For 14 crystals of space group Cm that contain tin, we calculated the band gaps with PW91, using SIESTA 5.4.2, and the results are collected in the table below. The crystal structures used here had been relaxed beforehand with a different method, PBE. Unlike the other columns, the mean atomic mass comes from the formula rather than from the calculations.

```
crystal     mean atomic mass (u)  band gap (eV)
Si3Sn2C5                      38          1.098
SiGe3Sn4                      90          0.000
MgZnSn2O6                     42          1.616
ZnSn2PbO6                     61          1.949
ZnCdSn2O6                     51          1.004
Si2Ge3Sn3                     79          0.000
Si3Ge4Sn2C                    62          0.000
SiGe2Sn3N8                    46          0.392
Ge3Sn5                       101          0.000
ZnCuSn2O6                     46          0.000
Si3Ge2SnN8                    33          1.673
SiGeSnN4                      39          1.091
Ge2SnTe2Se                   100          0.324
Si3Ge3Sn2                     67          0.000
```

In general, the mean atomic mass is lower where the band gap is larger, although the trend is not strict. The trend does not hold for ZnSn2PbO6 and SiGeSnN4. Although the band gap of ZnSn2PbO6, 1.949 eV, is larger than that of SiGeSnN4, 1.091 eV, its mean atomic mass is higher, at 61 u against 39 u. Ge2SnTe2Se and Si3Ge4Sn2C likewise do not follow the pattern: with a band gap of 0.324 eV, Ge2SnTe2Se lies above Si3Ge4Sn2C at 0.000 eV, but the mean atomic mass of Ge2SnTe2Se, 100 u, is higher than the 62 u found for Si3Ge4Sn2C.